Table of gap between filled and empty levels and defect formation energy for sulfur vacancies

We consider 12 sulfur vacancies. Their gap between filled and empty levels and defect formation energy were computed in GPAW at the PBE+D3(BJ) level and are listed below.

```
crystal     crystal structure                                                                              defect  gap between filled and empty levels (eV)  defect formation energy (eV)
GaInSeS                   R3m                                                         S vacancy, cell of 27 atoms                                      0.50                         3.366
Mo4SeS7                    Pm                                           S vacancy (site 5 of 7), cell of 23 atoms                                      0.17                         3.380
W3MoS8                  P-6m2                                           S vacancy (site 4 of 4), cell of 47 atoms                                      0.40                         3.493
ZrSn3Se5S3                 Pm                                 S vacancy (next to 1 Sn and 2 Zr), cell of 23 atoms                                      0.25                         2.200
Mo4TeSeS6                P3m1                                           S vacancy (site 2 of 6), cell of 35 atoms                                      0.00                         3.402
WMoS4                   P-6m2  S vacancy (next to 3 Mo), +2% biaxial strain in the (0001) plane, cell of 23 atoms                                      0.00                         3.545
Hf3SeS5                  P31m                                           S vacancy (site 1 of 2), cell of 26 atoms                                      0.00                         3.997
Mo2SeS3                 P-3m1                                           S vacancy (site 3 of 3), cell of 35 atoms                                      0.18                         3.350
HfSn3SeS7                P3m1                                           S vacancy (site 3 of 7), cell of 35 atoms                                      0.67                         1.759
Mo2TeSeS2                P3m1                                           S vacancy (site 2 of 2), cell of 23 atoms                                      0.00                         3.632
W2MoSe2S4                  Cm                                           S vacancy (site 1 of 4), cell of 26 atoms                                      0.54                         3.342
In2SeS                  P-3m1               S vacancy, −1.5% biaxial strain in the (0001) plane, cell of 31 atoms                                      0.58                         2.553
```

Compare the S vacancy in GaInSeS and the S vacancy in Mo4TeSeS6. Their defect formation energy is nearly the same, 3.366 eV and 3.402 eV. Their gap between filled and empty levels, however, differs clearly: 0.50 eV and 0.00 eV. On the whole, the gap between filled and empty levels is smaller where the defect formation energy is higher. This is a tendency, not a law. Not every pair follows this. The S vacancy in GaInSeS has a defect formation energy of 3.366 eV, and the S vacancy in ZrSn3Se5S3 one of 2.200 eV. The gap between filled and empty levels of the S vacancy in GaInSeS is larger, however, at 0.50 eV compared with 0.25 eV. The defects are neutral. Their energies refer to atoms exchanged with the pure elements.